**Calculated lattice parameter a and density of crystals of space group P6_3/mmc that contain tellurium**

The table lists the lattice parameter a and density of 7 crystals of space group P6_3/mmc that contain tellurium, calculated with r2SCAN+rVV10 in VASP. The column of mean atomic mass derives from composition alone.

```
crystal,mean atomic mass (u),a (Å),density (g/cm³)
ReTe2,147.14,3.687,9.3
WTe2,146.35,3.539,9.4
MoTe2,117.05,3.546,7.5
NbTe2,116.04,3.691,7.0
VTe2,102.05,3.614,6.4
GaTe,98.66,4.070,5.4
Na2Te,57.86,5.171,3.6
```

Crystals with a higher density tend to have a smaller lattice parameter a. The trend does not hold for ReTe2 against MoTe2. Although ReTe2 has a higher density, 9.3 g/cm³ compared with 7.5 g/cm³, its lattice parameter a of 3.687 Å is larger than the 3.546 Å of MoTe2.